# Table of elastic constant C11 and Young's modulus for crystals that contain arsenic

Below are the calculated elastic constant C11 and Young's modulus of 8 crystals that contain arsenic. All values come from GFN1-xTB calculations in tblite 0.8.0.

| crystal | structure | C11 (GPa) | Young's modulus (GPa) |
|---|---|---|---|
| Ga4SbAs3 | P6_3mc | 96 | 70 |
| In6AsP5 | R3 | 98 | 64 |
| Al5B2As5P2 | R3m | 130 | 65 |
| Al3Ga2As5 | R3m | 108 | 75 |
| BAs | rock salt | 298 | 211 |
| AlIn5As2P4 | P3m1 | 95 | 59 |
| AlGa2As3 | P3m1 | 99 | 73 |
| Al5AsP4 | I-4 | 110 | 93 |

- Of the crystals listed, BAs has the highest elastic constant C11 (298 GPa) and AlIn5As2P4 the lowest (95 GPa).
- Crystals with a higher elastic constant C11 mostly have a higher Young's modulus as well.
- The tendency fails for Al5B2As5P2 and Al3Ga2As5. Although Al5B2As5P2 has the higher elastic constant C11, 130 GPa against 108 GPa, its Young's modulus of 65 GPa is lower than the 75 GPa of Al3Ga2As5.